Point defects in crystals that contain oxygen and their calculated maximum atomic spin moment and maximum gap near the Fermi level

Table 1 gives calculated values of maximum atomic spin moment and maximum gap near the Fermi level for 14 point defects in crystals that contain oxygen. The calculations used PBEsol and were run in CP2K. All calculations start from structures that had been relaxed with r2SCAN.

```
crystal    crystal structure                                             defect  max. spin moment of an atom (μB)  max. gap near the Fermi level (eV)
InGaZnO4                 R3m                         Nb-doped, cell of 28 atoms                              0.00                                 1.2
LuAlO3                   R3c                                           12.5% Cd                              0.11                                 4.0
Rb3NbO8                I-42m        Rb vacancy (12-fold site), cell of 23 atoms                              0.13                                 2.7
GeO2                    Pbcn                         In-doped, cell of 24 atoms                              0.18                                 1.6
RbReO4                I4_1/a                          W-doped, cell of 48 atoms                              0.26                                 4.1
RbHf2GaO6             P4/mmm                Ga-on-Hf antisite, cell of 30 atoms                              0.33                                 1.6
ZrO2                  Pca2_1                          Y-doped, cell of 24 atoms                              0.39                                 3.5
SiGeO4                    Cm                                            16.7% B                              0.43                                 4.0
Mg2SiO4               Cmc2_1                          B-doped, cell of 42 atoms                              0.62                                 3.5
HfGeO4                I4_1/a                       Ge vacancy, cell of 23 atoms                              0.78                                 3.3
LaAlO3                  R-3c                         Ru-doped, cell of 40 atoms                              0.79                                 1.9
CaV2O6                  C2/m                         Sn-doped, cell of 27 atoms                              0.89                                 2.2
Lu2TaNbO8                 P2  Nb-on-Lu antisite (site 2 of 2), cell of 24 atoms                              1.64                                 2.8
HfSiO4              I4_1/amd                         Fe-doped, cell of 48 atoms                              3.12                                 2.1
```

The maximum gap near the Fermi level varies without a clear dependence on the maximum atomic spin moment. Across the table, the maximum gap near the Fermi level is largest for W-doped RbReO4 and smallest for Nb-doped InGaZnO4. The two values are 4.1 eV and 1.2 eV. A similar maximum atomic spin moment does not imply a similar maximum gap near the Fermi level. The Ge vacancy in HfGeO4 and Ru-doped LaAlO3 have maximum atomic spin moments of 0.78 μB and 0.79 μB but maximum gaps near the Fermi level of 3.3 eV and 1.9 eV.